# Data set: lattice parameter c, effective electron mass and mean nearest-neighbour distance of crystals of space group I-42m that contain sulfur

This data set lists the lattice parameter c, effective electron mass and mean nearest-neighbour distance of 21 crystals of space group I-42m that contain sulfur. All values were calculated with HSE06 in VASP.

```
crystal    c (Å)  electron mass (mₑ)  mean nearest-neighbour distance (Å)
CdAu2SnS4  11.57                 0.1                                 2.46
Li2CdSnS4  11.34                 0.3                                 2.43
MgZn2CdS4  11.28                 0.2                                 2.40
GaCd2CuS4  11.27                 0.2                                 2.37
GaCd2AuS4  11.21                 0.1                                 2.39
Mg2InCuS4  11.20                 0.2                                 2.40
GaAgHg2S4  11.15                 0.1                                 2.40
GaCd2AgS4  11.10                 0.2                                 2.39
AlAgHg2S4  11.08                 0.2                                 2.38
AlCd2AgS4  11.04                 0.2                                 2.37
CdCu2SnS4  10.92                 0.2                                 2.38
Mg2AlCuS4  10.88                 0.2                                 2.32
LiMg2GaS4  10.77                 0.3                                 2.35
Mg2GaAgS4  10.77                 0.2                                 2.36
TiCu2HgS4  10.73                 0.6                                 2.32
Zn2GaAgS4  10.68                 0.2                                 2.33
Zn2GaCuS4  10.68                 0.2                                 2.31
Zn2AlAgS4  10.66                 0.2                                 2.32
Cu2HgSiS4  10.42                 0.2                                 2.24
Be2GaCuS4  10.23                 0.4                                 2.17
KMg2GaS4    9.09                 0.3                                 2.42
```

The largest lattice parameter c in the table belongs to CdAu2SnS4 (11.57 Å), and the smallest to KMg2GaS4 (9.09 Å). As a rule, though not without exception, a larger mean nearest-neighbour distance is accompanied by a larger lattice parameter c in this set. KMg2GaS4 and Mg2AlCuS4 go against this tendency. The mean nearest-neighbour distance of KMg2GaS4 is larger (2.42 Å compared with 2.32 Å), but its lattice parameter c, at 9.09 Å, is smaller than the 10.88 Å of Mg2AlCuS4.